# Point defects in crystals that contain chromium: defect formation energy, gap between filled and empty levels and maximum atomic spin moment

The table holds the defect formation energy, gap between filled and empty levels and maximum atomic spin moment of 7 point defects in crystals that contain chromium. All values are my own calculations with r2SCAN, run in VASP 6.6.1.

```
crystal     crystal structure                                      defect  defect formation energy (eV)  gap between filled and empty levels (eV)  max. spin moment of an atom (μB)
CrCuS2                    R3m         Cu-on-Cr antisite, cell of 28 atoms                          2.36                                      0.00                              3.02
CsRbKCrF6               F-43m                Rb vacancy, cell of 39 atoms                          4.47                                      0.00                              2.63
MgMnCr4Se8              F-43m                Cr vacancy, cell of 27 atoms                          4.13                                      0.00                              4.26
LiCr3O8                  Pnnm            O interstitial, cell of 49 atoms                          1.62                                      1.25                              2.73
NaCrS2                   R-3m                Cr vacancy, cell of 27 atoms                          5.46                                      0.00                              2.93
CrSiTe3                     –  Cr-on-Si antisite, sheet, cell of 30 atoms                          0.98                                      0.24                              3.33
Cr2CdS4                spinel         Cr-on-Cd antisite, cell of 28 atoms                          0.32                                      0.14                              3.62
```

There is a tendency for the gap between filled and empty levels to be smaller in crystals whose defect formation energy is higher, but it does not hold for every pair. Compare the O interstitial in LiCr3O8 with the Cr-on-Cd antisite in Cr2CdS4: the first has the higher defect formation energy (1.62 eV against 0.32 eV) and still the larger gap between filled and empty levels (1.25 eV against 0.14 eV). The defect formation energy ranges from 0.32 eV for the Cr-on-Cd antisite in Cr2CdS4 to 5.46 eV for the Cr vacancy in NaCrS2. The defect energies are for neutral defects, with atoms exchanged with the pure elements.